# On the formation energy, volume per atom and net spin moment per atom of crystals that contain nitrogen

We calculated the formation energy, volume per atom and net spin moment per atom of 6 crystals that contain nitrogen with PBEsol, running VASP, and the values are set out in the table below.

| crystal | structure | formation energy (eV/atom) | volume per atom (Å³) | net moment per atom (μB) |
|---|---|---|---|---|
| Mn3AlN | Pm-3m | -0.50 | 10.32 | 0.545 |
| Fe2Mo2N | P4/mmm | -0.10 | 11.35 | 0.207 |
| Ta3NbCr2N6 | P3 | -1.03 | 10.54 | 0.184 |
| Ba3FeN3 | P6_3/m | -0.66 | 21.87 | 0.000 |
| HfCrN2 | P-3m1 | -1.02 | 10.26 | 0.590 |
| MnNF | Pmn2_1 | -1.01 | 10.52 | 0.655 |

The largest volume per atom in the table was that of Ba3FeN3, 21.87 Å³, and the smallest was that of HfCrN2, 10.26 Å³. Where the volume per atom was larger, the net spin moment per atom was mostly smaller.

This did not hold for Fe2Mo2N and Ta3NbCr2N6. The volume per atom of Fe2Mo2N was larger (11.35 Å³ against 10.54 Å³), while its net spin moment per atom was larger (0.207 μB against 0.184 μB). The crystals Ta3NbCr2N6 and MnNF had nearly the same volume per atom, 10.54 Å³ and 10.52 Å³, but clearly different values of the net spin moment per atom: 0.184 μB and 0.655 μB.